### Computed minimum direct gaps across crystals that contain sulfur

The table lists the minimum direct gaps of 12 crystals that contain sulfur, calculated with rSCAN in VASP. The crystal structures were relaxed beforehand with a different method, PBE+D3(BJ). Mean atomic masses are taken from the formulas, while all other values are calculated.

| crystal | minimum direct gap (eV) | mean atomic mass (u) |
|---|---|---|
| Cu2WSe2S2 (Fmm2) | 1.5 | 76.1 |
| ZrSeS (P3m1) | 1.5 | 67.4 |
| W3MoSe2S6 (P3m1) | 1.2 | 83.1 |
| ZrPtS4 (P2/m) | 1.0 | 69.1 |
| W2TeS3 (P3m1) | 1.1 | 98.6 |
| Ga4Se3S (P3m1) | 1.3 | 68.5 |
| Sn2Se3S (C2/m) | 1.0 | 84.4 |
| In4Se3S (P3m1) | 0.8 | 91.0 |
| MoS2 (P6_3/mmc) | 1.8 | 53.4 |
| W2Mo2Se5S3 (P3m1) | 1.2 | 87.6 |
| Al4Se3S (P3m1) | 2.8 | 47.1 |
| In2SeS (P-3m1) | 1.0 | 85.2 |

- In this table, the minimum direct gap tends to fall as the mean atomic mass rises.
- Compare W2Mo2Se5S3 and ZrPtS4: the mean atomic mass is 87.6 u for W2Mo2Se5S3 and 69.1 u for ZrPtS4, yet the minimum direct gap of W2Mo2Se5S3, 1.2 eV, is larger than that of ZrPtS4, 1.0 eV.
- The tendency also fails for W2TeS3 relative to Sn2Se3S: despite a higher mean atomic mass (98.6 u against 84.4 u), W2TeS3 shows a larger minimum direct gap, namely 1.1 eV against 1.0 eV.
- Of all entries, Al4Se3S has the largest minimum direct gap, 2.8 eV, and In4Se3S the smallest, 0.8 eV.